The table lists the calculated volume per atom, minimum optical phonon frequency and maximum zone-centre phonon frequency without LO shift of 8 crystals of space group Pmmm, obtained with PET-OMat-S in UPET. The column of mean atomic mass comes from the formula, not from the calculations.

```
crystal      volume per atom (Å³)  min. optical phonon at Γ (cm⁻¹)  max. phonon at Γ, no LO shift (cm⁻¹)  mean atomic mass (u)
Hf2TiVO8                    11.62                             −192                                   782                  48.6
Hf2TiNbO8                   12.14                             −177                                   765                  52.1
Hf2TiTaO8                   12.07                              −53                                   765                  59.5
Ti3NbSi2Ge2                 15.80                              −44                                   357                  54.7
CoCu3                       11.58                              121                                   259                  62.4
TiCu2Mo                     13.93                              110                                   257                  67.7
AgSbS2                      25.20                               28                                   254                  73.4
MnCuPd2                     14.29                              113                                   214                  82.8
```

Among these crystals, CoCu3 has the highest minimum optical phonon frequency, at 121 cm⁻¹, and Hf2TiVO8 the lowest minimum optical phonon frequency, at −192 cm⁻¹. As a tendency, a lower maximum zone-centre phonon frequency without LO shift is found together with a higher minimum optical phonon frequency. Compared with AgSbS2, CoCu3 has the higher minimum optical phonon frequency (121 cm⁻¹ against 28 cm⁻¹), yet its maximum zone-centre phonon frequency without LO shift is higher, at 259 cm⁻¹ against 254 cm⁻¹. For Hf2TiVO8 −192 cm⁻¹, Hf2TiNbO8 −177 cm⁻¹, Hf2TiTaO8 −53 cm⁻¹, where only one element changes down a group, each step increases the minimum optical phonon frequency. Averaged over the 3 crystals that contain oxygen, the minimum optical phonon frequency is −141 cm⁻¹. The remaining crystals average 66 cm⁻¹. Phonon frequencies below zero in this table are imaginary frequencies. They indicate that the structure is not stable in this form.